Overview of point defects in crystals that contain oxygen with calculated change in volume per atom and maximum gap near the Fermi level

The table lists the change in volume per atom and maximum gap near the Fermi level of 10 point defects in crystals that contain oxygen, calculated with PBE in VASP 6.6.1.

```
crystal     crystal structure                      defect  change in volume (%)  max. gap near the Fermi level (eV)
WMoO6                    P4mm   F-doped, cell of 32 atoms                   0.1                                 0.3
Mg5Zn2O7               I4/mmm                      20% Ga                   4.4                                 0.4
HfAl2CdO6               P-3m1  Cu-doped, cell of 40 atoms                  −1.8                                 0.6
Cd2SnO4                  Imma  Sb-doped, cell of 28 atoms                   2.1                                 0.6
La3Si2N3O4               Immm                     12.5% F                   2.1                                 1.0
In2O3                    Ia-3  Ce-doped, cell of 40 atoms                   2.1                                 1.1
Hf2SiSnO8                Pmmm  Bi-doped, cell of 36 atoms                   2.1                                 1.4
NaNO3                    R-3c  Hg-doped, cell of 40 atoms                   3.9                                 1.5
BaZrO3       cubic perovskite  Hf-doped, cell of 35 atoms                  −0.4                                 3.2
AlGaO3                    R3c  Mg-doped, cell of 40 atoms                   0.4                                 3.8
```

F-doped WMoO6 marks the lower end of the maximum gap near the Fermi level values with 0.3 eV, and Mg-doped AlGaO3 the upper end with 3.8 eV. In this table, the maximum gap near the Fermi level and the change in volume per atom show no clear relation.